Elastic constant C13 and Debye temperature across crystals that contain mercury

Here are the elastic constant C13 and Debye temperature of 11 crystals that contain mercury, as obtained from MACE-MPA-0+D3(BJ) calculations with MACE.

| crystal | C13 (GPa) | elastic Debye temperature (K) |
|---|---|---|
| Zn3Be2HgS6 (P3m1) | 51.19 | 322 |
| ZnHgS2 (P3m1) | 47.22 | 206 |
| ZnHgS2 (R3m) | 45.34 | 217 |
| Cu2HgSiTe4 (I-42m) | 44.58 | 188 |
| Hg3SeS2 (P3m1) | 38.34 | 136 |
| ZnHgSe2 (P6_3mc) | 38.14 | 169 |
| HgSe (wurtzite) | 32.50 | 121 |
| ZnHgTeSe (R3m) | 31.61 | 157 |
| Zn3Hg3Te5Se (P3m1) | 30.33 | 159 |
| Zn3Hg3Te5S (P3m1) | 29.98 | 149 |
| Li2HgSiTe4 (I-42m) | 25.62 | 144 |

Li2HgSiTe4 sits at the low end with an elastic constant C13 of 25.62 GPa, and Zn3Be2HgS6 at the high end with 51.19 GPa. There is a tendency for the Debye temperature to be higher where the elastic constant C13 is higher. Hg3SeS2 has a higher elastic constant C13 than Zn3Hg3Te5Se (38.34 GPa vs. 30.33 GPa), yet the Debye temperature of Hg3SeS2 is lower: 136 K vs. 159 K. Averaged over the 5 entries that contain tellurium, the elastic constant C13 is 32.42 GPa. The remaining crystals average 42.12 GPa.